# Calculated density of states near the Fermi level and distance to the site's neighbours across point defects in crystals that contain niobium

Below are 19 point defects in crystals that contain niobium. For each one the table gives the density of states near the Fermi level and distance to the site's neighbours, as calculated with r2SCAN in VASP.

```
crystal	crystal structure	defect	DOS within 0.4 eV of the Fermi level (states/eV per atom)	mean distance to neighbours (Å)
TaNb5N6	R32	20% Bi	0.304	2.4633
Ta2NbN3	P3	Mo-doped, cell of 36 atoms	0.151	2.0238
NbN	WC type	Pt-doped, cell of 36 atoms	0.130	2.4111
Hf2Ta2NbC5	C2/m	B-doped, cell of 30 atoms	0.271	2.2757
Nb4CoP	P4/mcc	As-doped, cell of 24 atoms	0.795	2.6654
NbWMo	P3m1	16.7% Ag	0.632	2.8254
Nb3Al	Pm-3n	Si-doped, cell of 32 atoms	1.144	2.8356
Ti2Ta2NbC5	R3m	20% P	0.400	2.6037
NbSi2	P6_422	Mo-doped, cell of 27 atoms	0.298	2.6762
Ta6NbC7	R-3m	4.76% Si	0.318	2.4418
TaNb2CN2	P3m1	Mo-doped, cell of 24 atoms	0.295	2.2032
TaNb2N3	Amm2	Hf-doped, cell of 30 atoms	0.224	2.2501
Ti3NbSi2Ge2	Pmmm	25% Al	0.565	2.8153
NbS	WC type	12.5% Ta	0.575	2.5151
TaNbCN	P3m1	P-doped, cell of 36 atoms	0.493	2.3712
Ta2Nb2AsP3	Pmm2	8.33% Si	0.233	2.5771
Ta3NbN4	Pm	16.7% Zr	0.257	2.1823
Nb2AsC	P6_3/mmc	12.5% N	0.351	2.2288
Ta2NbRu3	P4/mmm	Sn-doped, cell of 24 atoms	0.855	2.9612
```

On the whole, density of states near the Fermi level and distance to the site's neighbours go together here: where the density of states near the Fermi level is higher, the distance to the site's neighbours is usually larger too. Counterexample: Nb2AsC with 12.5% N, density of states near the Fermi level 0.351 states/eV per atom, distance to the site's neighbours 2.2288 Å, against Ta2Nb2AsP3 with 8.33% Si, density of states near the Fermi level 0.233 states/eV per atom, distance to the site's neighbours 2.5771 Å. The density of states near the Fermi level is higher for Nb2AsC with 12.5% N, the distance to the site's neighbours smaller.